The table below lists the formation energy, maximum atomic spin moment and volume per atom of 16 crystals that contain vanadium, as calculated with LDA in SIESTA.

```
crystal             formation energy (eV/atom)  max. spin moment of an atom (μB)  volume per atom (Å³)
Zr2HfVTe8 (P3m1)                        −0.723                               1.5                 26.95
VSn2Te3SeS2 (P3m1)                      −0.327                               1.4                 24.46
VTe2 (CdI2 type)                        −0.284                               0.4                 23.52
VMoTe2Se2 (P-6m2)                       −0.445                               0.8                 21.67
VMoTeSe3 (P3m1)                         −0.580                               0.5                 20.32
VPt3Se8 (P2/m)                          −0.388                               1.5                 19.97
VPt3Se7S (P3m1)                         −0.444                               1.5                 19.61
NbVTeS3 (P3m1)                          −1.012                               0.6                 19.07
V4Ge3Sn2C3 (P3m1)                        0.622                               1.6                 16.00
V2CoPtSi4 (Pm)                          −0.489                               0.0                 12.81
Hf3VO8 (C222)                           −3.668                               0.9                 12.72
VSn3O8 (Immm)                           −2.099                               0.9                 11.52
Nb2VSnO8 (Imm2)                         −2.662                               1.7                 11.34
V2MnCrO7 (C2)                           −2.506                               4.1                 11.30
V2MoSnO8 (Immm)                         −2.378                               1.1                 10.58
VFeO4 (Cmmm)                            −2.304                               1.4                  8.87
```

No crystal in the table exceeded V2MnCrO7 in maximum atomic spin moment (4.1 μB), and none fell below V2CoPtSi4 (0.0 μB). The maximum atomic spin moment and the volume per atom did not appear to be related in any clear way for these crystals.